Point defects in crystals that contain germanium: maximum atomic spin moment and gap between filled and empty levels

This table covers 7 point defects in crystals that contain germanium. Listed are maximum atomic spin moment and gap between filled and empty levels, calculated at the HSE06+D3(BJ) level with VASP. All structures had been relaxed with PBE before these calculations.

| crystal | crystal structure | defect | max. spin moment of an atom (μB) | gap between filled and empty levels (eV) |
|---|---|---|---|---|
| Si4GeSnN8 | Pm | Si vacancy (site 1 of 4), cell of 27 atoms | 0.6 | 0.9 |
| Si3GeSn4O16 | Imm2 | Sn vacancy (site 3 of 4), cell of 23 atoms | 0.7 | 0.3 |
| Si5GeN8 | I-4 | Al-doped, cell of 28 atoms | 0.1 | 0.0 |
| SiGeSn2O8 | Cmmm | Sn vacancy, cell of 23 atoms | 0.6 | 0.3 |
| Si2GeN4 | P2_1/m | Si vacancy (site 1 of 2), cell of 27 atoms | 0.8 | 0.0 |
| GeC | – | C vacancy, sheet, cell of 31 atoms | 0.3 | 0.8 |
| Ge3N4 | P6_3/m | Al-doped, cell of 28 atoms | 0.2 | 0.0 |

The Si vacancy in Si2GeN4 has the largest maximum atomic spin moment, 0.8 μB, and Al-doped Si5GeN8 the smallest, 0.1 μB. Across these crystals, gap between filled and empty levels and maximum atomic spin moment vary without a clear connection. Of the crystals, 3 contain tin. Their maximum atomic spin moment averages 0.6 μB, against 0.4 μB for the remainder.